A comparison of Debye temperature, maximum zone-centre phonon frequency without LO shift and elastic constant C13 for crystals that contain oxygen

The table below lists the Debye temperature, maximum zone-centre phonon frequency without LO shift and elastic constant C13 of 7 crystals that contain oxygen, all of which were calculated with r2SCAN in the unnamed code.

```json
[
  {"crystal": "HfGeO4", "structure": "I4_1md", "elastic Debye temperature (K)": 552, "max. phonon at Γ, no LO shift (cm⁻¹)": 846.4, "C13 (GPa)": 158},
  {"crystal": "ZnCdO2", "structure": "R3m", "elastic Debye temperature (K)": 273, "max. phonon at Γ, no LO shift (cm⁻¹)": 577.0, "C13 (GPa)": 96},
  {"crystal": "GaInO3", "structure": "P6_3/mmc", "elastic Debye temperature (K)": 519, "max. phonon at Γ, no LO shift (cm⁻¹)": 674.0, "C13 (GPa)": 141},
  {"crystal": "WO3", "structure": "P4/nmm", "elastic Debye temperature (K)": 517, "max. phonon at Γ, no LO shift (cm⁻¹)": 1054.8, "C13 (GPa)": 88},
  {"crystal": "InCuO2", "structure": "R-3m", "elastic Debye temperature (K)": 350, "max. phonon at Γ, no LO shift (cm⁻¹)": 671.9, "C13 (GPa)": 110},
  {"crystal": "SrTiO3", "structure": "I4/mcm", "elastic Debye temperature (K)": 647, "max. phonon at Γ, no LO shift (cm⁻¹)": 835.0, "C13 (GPa)": 122},
  {"crystal": "SrMnSeO6", "structure": "P312", "elastic Debye temperature (K)": 508, "max. phonon at Γ, no LO shift (cm⁻¹)": 717.8, "C13 (GPa)": 61}
]
```

Crystals with a higher maximum zone-centre phonon frequency without LO shift tend to have a higher Debye temperature as well, although this is a general tendency and not a strict rule. When WO3 and SrTiO3 are compared, the tendency is reversed: WO3 has the higher maximum zone-centre phonon frequency without LO shift, 1054.8 cm⁻¹ against 835.0 cm⁻¹, yet its Debye temperature is lower, 517 K against 647 K.